The table lists mean nearest-neighbour distance, electron affinity and band gap for 16 films that contain bromine, all computed with PBEsol in Quantum ESPRESSO.

```
crystal          crystal structure                     film  mean nearest-neighbour distance (Å)  electron affinity (eV)  band gap (eV)
Ca2BrF3(010)                     –   7 Å, Br at the surface                               2.3176                    2.35           5.15
Na5Br2Cl3(001)                C2/m                   12.8 Å                               2.7637                    2.10           4.47
K5Br2Cl3(11-20)               R-3m                    4.5 Å                               2.9839                    1.51           4.37
RbBr(001)                        –  10 Å, Rb at the surface                               3.3979                    1.59           4.27
RbK2Br3(001)                     –   10 Å, K at the surface                               3.3142                    1.82           4.21
CsBrF6(11-20)                  R-3                    8.0 Å                               2.0279                    4.45           3.92
NaBr(110)                rock salt                    8.4 Å                               2.8603                    2.34           3.71
Cs3BrCl2(10-10)              P-3m1                    8.6 Å                               3.2203                    1.63           3.54
Mg3Br4F2(100)               I4/mmm                   15.4 Å                               2.2611                    3.89           3.47
KTlBr2(11-20)                P-3m1                    4.5 Å                               3.0739                    2.13           3.46
CsPbBr3(010)                  Pnma                    9.1 Å                               2.9589                    2.72           3.19
CsCdBr3(10-10)            P6_3/mmc                   13.2 Å                               2.9409                    2.74           3.01
BaBiBrO2(100)                 I4mm                    8.1 Å                               2.4453                    2.84           2.07
RbAg2Br3(001)                    –  10 Å, Ag at the surface                               2.9165                    5.49           1.33
InBr(010)                     Cmcm                   18.1 Å                               2.9832                    3.39           0.92
Ca2BrN(11-20)                 R-3m                    5.5 Å                               2.4501                    2.32           0.62
```

Where the electron affinity is larger, the mean nearest-neighbour distance is mostly smaller. InBr(010) and Ca2BrN(11-20) go against this: InBr(010) has the larger electron affinity (3.39 eV vs 2.32 eV), yet its mean nearest-neighbour distance is larger (2.9832 Å vs 2.4501 Å). At 3.3979 Å, the mean nearest-neighbour distance of RbBr(001) is the largest here. The mean nearest-neighbour distance of CsBrF6(11-20), 2.0279 Å, is the smallest.